# Debye temperature, lattice parameter a and density of crystals of the Cu3Au type

We calculated Debye temperature, lattice parameter a and density for 13 crystals of the Cu3Au type. The method was MACE-MPA-0, and the program was MACE.

```
crystal  elastic Debye temperature (K)  a (Å)  density (g/cm³)
NaSn3                           169.71  4.737            5.923
GdPt3                           255.26  4.161           17.109
NbIr3                           444.97  3.932           18.282
Pd3Ir                           318.75  3.910           14.204
Al3Pt                           251.04  3.893            7.768
PtIr3                           381.52  3.878           21.966
PdIr3                           385.35  3.872           19.539
NiIr3                           407.11  3.807           19.116
ScNi3                           449.53  3.712            7.176
Ni3Au                           355.59  3.701           12.219
AlCu3                           365.77  3.681            7.242
Co3Tc                           494.13  3.589            9.869
AlNi3                           470.37  3.561            7.465
```

For the Debye temperature, NaSn3 marks the low end of the table and Co3Tc the high end. As a tendency, a higher Debye temperature goes with a smaller lattice parameter a. NbIr3 and Ni3Au go against the tendency. The Debye temperature is higher for NbIr3, at 444.97 K against 355.59 K. Its lattice parameter a is still larger, at 3.932 Å against 3.701 Å. The Debye temperature decreases steadily along NiIr3 407.11 K, PdIr3 385.35 K, PtIr3 381.52 K. Only one element changes, going down its group.